### Table of surface energy, density of states near the Fermi level and mean nearest-neighbour distance for films with (111) faces

This file holds surface energy, density of states near the Fermi level and mean nearest-neighbour distance for 14 films with (111) faces. The values come from PBEsol calculations run in VASP.

| crystal | crystal structure | film | surface energy (J/m²) | DOS within 0.2 eV of the Fermi level (states/eV per atom) | mean nearest-neighbour distance (Å) |
|---|---|---|---|---|---|
| Au(111) | fcc | 14.1 Å | 0.989 | 0.3 | 2.88 |
| Al3Ag(111) | Cu3Au type | 7.0 Å | 0.748 | 0.4 | 2.85 |
| In2Au(111) | antifluorite | 11.3 Å | 0.672 | 0.5 | 2.84 |
| HgPt3(111) | Cu3Au type | 11.5 Å | 1.274 | 1.0 | 2.79 |
| AuPd3(111) | Cu3Au type | 4.5 Å | 1.546 | 1.6 | 2.75 |
| AgPt3(111) | Cu3Au type | 6.8 Å | 1.610 | 1.1 | 2.75 |
| TiZn3(111) | Cu3Au type | 6.7 Å | 1.670 | 0.9 | 2.68 |
| Cu3Pt(111) | Cu3Au type | 8.5 Å | 1.713 | 0.4 | 2.56 |
| LiZn(111) | Fd-3m | 10.5 Å | 1.552 | 0.5 | 2.56 |
| Fe3Pd(111) | Cu3Au type | 8.5 Å | 2.170 | 1.2 | 2.54 |
| Cu(111) | fcc | 12.4 Å | 1.591 | 0.3 | 2.51 |
| Al2Cu(111) | antifluorite | 9.9 Å | 1.416 | 0.5 | 2.46 |
| Ni(111) | fcc | 10.0 Å | 2.279 | 1.7 | 2.43 |
| LaB6(111) | Pm-3m | 9.5 Å | 1.779 | 0.1 | 1.83 |

Among these crystals, the surface energy of Ni(111) is highest, at 2.279 J/m². The surface energy of In2Au(111) is lowest, at 0.672 J/m². Sorting by surface energy roughly reverses the order by mean nearest-neighbour distance. Crystals with a higher surface energy mostly have a smaller mean nearest-neighbour distance. Compare TiZn3(111) and Al2Cu(111). TiZn3(111) has the higher surface energy, 1.670 J/m² against 1.416 J/m². But its mean nearest-neighbour distance is larger, 2.68 Å against 2.46 Å. Cu3Pt(111) and Cu(111) are another exception. Cu3Pt(111) has the higher surface energy (1.713 J/m² against 1.591 J/m²), but its mean nearest-neighbour distance is larger: 2.56 Å against 2.51 Å. 3 crystals in the table contain gold. Their mean surface energy is 1.069 J/m², against 1.618 J/m² for the rest.